We calculated the maximum shift of a host atom and outward shift of the neighbours of 10 point defects in crystals that contain boron with PET-MAD-S 1.6, using UPET, and list them in the table.

```json
[
  {"crystal": "TiB2", "crystal structure": "P6/mmm", "defect": "Ti vacancy, cell of 23 atoms", "max. shift of a host atom (Å)": 0.015, "mean outward shift of neighbours (Å)": -0.01},
  {"crystal": "MoB", "crystal structure": "Cmcm", "defect": "B vacancy, cell of 27 atoms", "max. shift of a host atom (Å)": 0.029, "mean outward shift of neighbours (Å)": 0.02},
  {"crystal": "ScTaB4", "crystal structure": "Pmmm", "defect": "Sc vacancy, cell of 23 atoms", "max. shift of a host atom (Å)": 0.031, "mean outward shift of neighbours (Å)": -0.02},
  {"crystal": "RuB2", "crystal structure": "Pmmn", "defect": "B vacancy, cell of 23 atoms", "max. shift of a host atom (Å)": 0.065, "mean outward shift of neighbours (Å)": -0.05},
  {"crystal": "WB", "crystal structure": "I4_1/amd", "defect": "W vacancy, cell of 31 atoms", "max. shift of a host atom (Å)": 0.090, "mean outward shift of neighbours (Å)": -0.07},
  {"crystal": "ScNbB2", "crystal structure": "Pmn2_1", "defect": "Sc vacancy, cell of 31 atoms", "max. shift of a host atom (Å)": 0.094, "mean outward shift of neighbours (Å)": 0.03},
  {"crystal": "WB4", "crystal structure": "Immm", "defect": "B vacancy, +1.5% biaxial strain in the (001) plane, cell of 39 atoms", "max. shift of a host atom (Å)": 0.121, "mean outward shift of neighbours (Å)": 0.09},
  {"crystal": "Ta3B2", "crystal structure": "P4/mbm", "defect": "B vacancy, cell of 29 atoms", "max. shift of a host atom (Å)": 0.143, "mean outward shift of neighbours (Å)": 0.14},
  {"crystal": "LaB5C", "crystal structure": "P4mm", "defect": "B vacancy (1-fold site), cell of 55 atoms", "max. shift of a host atom (Å)": 0.264, "mean outward shift of neighbours (Å)": 0.10},
  {"crystal": "AlB2As2P", "crystal structure": "P3m1", "defect": "Al vacancy (site 2 of 2), cell of 47 atoms", "max. shift of a host atom (Å)": 0.333, "mean outward shift of neighbours (Å)": -0.26}
]
```

The largest outward shift of the neighbours belongs to the B vacancy in Ta3B2 (0.14 Å) and the smallest to the Al vacancy in AlB2As2P (-0.26 Å). The outward shift of the neighbours does not follow the maximum shift of a host atom in any clear way here.